Crystals of two elements: calculated maximum atomic spin moment, Fermi velocity and density of states near the Fermi level

This screening covered 6 crystals of two elements. Their maximum atomic spin moment, Fermi velocity and density of states near the Fermi level were computed with PBE+rVV10L in VASP and are collected in the table. The atomic positions and cell shapes had already been relaxed with PBEsol, not with the method used for these calculations.

```
crystal   structure  max. spin moment of an atom (μB)  mean Fermi velocity (×10⁵ m/s)  DOS within 0.2 eV of the Fermi level (states/eV per atom)
VPd3         I4/mmm                              0.46                             3.0                                                       0.82
FeTe      NiAs type                              1.55                             3.5                                                       0.82
CoPd        WC type                              1.94                             3.3                                                       1.02
CoRh           R-3m                              1.79                             3.6                                                       1.50
Fe3Ge    Cu3Au type                              2.13                             2.5                                                       0.71
FeCo           Cmmm                              2.55                             3.7                                                       0.86
```

The Fermi velocity ranges from 2.5 ×10⁵ m/s for Fe3Ge to 3.7 ×10⁵ m/s for FeCo. Crystals with a higher Fermi velocity tend to have a higher density of states near the Fermi level as well, though not without exceptions. The rule does not hold for every pair. Although FeTe has the higher Fermi velocity (3.5 ×10⁵ m/s, compared with 3.3 ×10⁵ m/s for CoPd), its density of states near the Fermi level of 0.82 states/eV per atom is lower than the 1.02 states/eV per atom of CoPd. The 3 crystals that contain cobalt have a mean Fermi velocity of 3.5 ×10⁵ m/s, compared with 3.0 ×10⁵ m/s for the rest.